Here are the calculated mean nearest-neighbour distance, maximum atomic spin moment and surface energy for 13 films that contain copper, obtained with PBEsol in VASP.

```
crystal	crystal structure	film	mean nearest-neighbour distance (Å)	max. spin moment of an atom (μB)	surface energy (J/m²)
MnAlCdCu(110)	P4mm	4.0 Å	2.586	3.3	1.4
PrAl3Cu(100)	I4mm	4.2 Å	2.559	2.1	1.4
CoNi2Cu2(110)	I4/mmm	5.3 Å	2.424	1.9	2.4
CoCu3Ag(010)	Imm2	5.4 Å	2.500	1.8	1.8
Co2CuPt(110)	Pmmm	4.2 Å	2.450	1.8	2.0
CoNiCu2(110)	Pmmm	4.1 Å	2.353	1.8	1.9
CoNi2Cu(110)	Pmm2	8.0 Å	2.398	1.8	2.1
Co3Cu2(001)	C2/m	3.9 Å	2.348	1.7	2.4
CoCu(100)	C2/m	10.1 Å	2.395	1.6	2.0
CoCu2(001)	I4/mmm	5.5 Å	2.452	1.6	1.8
CoCu5(001)	P2/m	18.5 Å	2.473	1.4	1.7
NiCu(110)	P4/nmm	5.3 Å	2.430	0.6	2.3
NiCu3(11-20)	R-3m	3.7 Å	2.398	0.5	2.1
```

As a tendency, a higher surface energy goes with a smaller mean nearest-neighbour distance. Compare NiCu(110) with CoNiCu2(110): surface energy 2.3 J/m² against 1.9 J/m², mean nearest-neighbour distance 2.430 Å against 2.353 Å. The surface energy of NiCu(110) is higher, and still its mean nearest-neighbour distance is larger. Of the crystals in the table, MnAlCdCu(110) has the largest mean nearest-neighbour distance, 2.586 Å, and Co3Cu2(001) the smallest mean nearest-neighbour distance, 2.348 Å.